For this exercise we calculated the Young's modulus, Debye temperature and density of states near the Fermi level of 11 crystals that contain thallium with PBE, using VASP, and collected the results in the table.

```json
[
  {"crystal": "NaTl2", "structure": "P6/mmm", "Young's modulus (GPa)": 12, "elastic Debye temperature (K)": 79, "DOS within 0.2 eV of the Fermi level (states/eV per atom)": 0.60},
  {"crystal": "CsTlI3", "structure": "cubic perovskite", "Young's modulus (GPa)": 12, "elastic Debye temperature (K)": 88, "DOS within 0.2 eV of the Fermi level (states/eV per atom)": 0.29},
  {"crystal": "CsTlBr3", "structure": "cubic perovskite", "Young's modulus (GPa)": 16, "elastic Debye temperature (K)": 111, "DOS within 0.2 eV of the Fermi level (states/eV per atom)": 0.24},
  {"crystal": "TlBi2", "structure": "P6/mmm", "Young's modulus (GPa)": 35, "elastic Debye temperature (K)": 116, "DOS within 0.2 eV of the Fermi level (states/eV per atom)": 0.49},
  {"crystal": "SrTl", "structure": "CsCl type", "Young's modulus (GPa)": 38, "elastic Debye temperature (K)": 151, "DOS within 0.2 eV of the Fermi level (states/eV per atom)": 0.61},
  {"crystal": "CsTlF3", "structure": "cubic perovskite", "Young's modulus (GPa)": 42, "elastic Debye temperature (K)": 193, "DOS within 0.2 eV of the Fermi level (states/eV per atom)": 0.20},
  {"crystal": "CaTl", "structure": "CsCl type", "Young's modulus (GPa)": 43, "elastic Debye temperature (K)": 169, "DOS within 0.2 eV of the Fermi level (states/eV per atom)": 0.52},
  {"crystal": "PrTl3", "structure": "Cu3Au type", "Young's modulus (GPa)": 57, "elastic Debye temperature (K)": 155, "DOS within 0.2 eV of the Fermi level (states/eV per atom)": 1.47},
  {"crystal": "Sc3TlB", "structure": "Pm-3m", "Young's modulus (GPa)": 133, "elastic Debye temperature (K)": 374, "DOS within 0.2 eV of the Fermi level (states/eV per atom)": 0.90},
  {"crystal": "TlCo3N", "structure": "Pm-3m", "Young's modulus (GPa)": 213, "elastic Debye temperature (K)": 395, "DOS within 0.2 eV of the Fermi level (states/eV per atom)": 0.66},
  {"crystal": "TlMo3N", "structure": "Pm-3m", "Young's modulus (GPa)": 303, "elastic Debye temperature (K)": 436, "DOS within 0.2 eV of the Fermi level (states/eV per atom)": 0.62}
]
```

No crystal in the table exceeds PrTl3 in density of states near the Fermi level (1.47 states/eV per atom), and none falls below CsTlF3 (0.20 states/eV per atom). Compare the density of states near the Fermi level with the Young's modulus: where one is higher, the other is usually higher too. A counterexample is found in NaTl2 and CsTlF3: 0.60 states/eV per atom against 0.20 states/eV per atom in density of states near the Fermi level, so NaTl2 has the higher density of states near the Fermi level, but 12 GPa against 42 GPa in Young's modulus, so its Young's modulus is lower. Although SrTl and TlMo3N agree closely in density of states near the Fermi level (0.61 states/eV per atom and 0.62 states/eV per atom), the Young's modulus of SrTl is 38 GPa and that of TlMo3N is 303 GPa. Averaged over the 3 crystals that contain caesium, the density of states near the Fermi level is 0.24 states/eV per atom. For the remaining crystals the average is 0.73 states/eV per atom.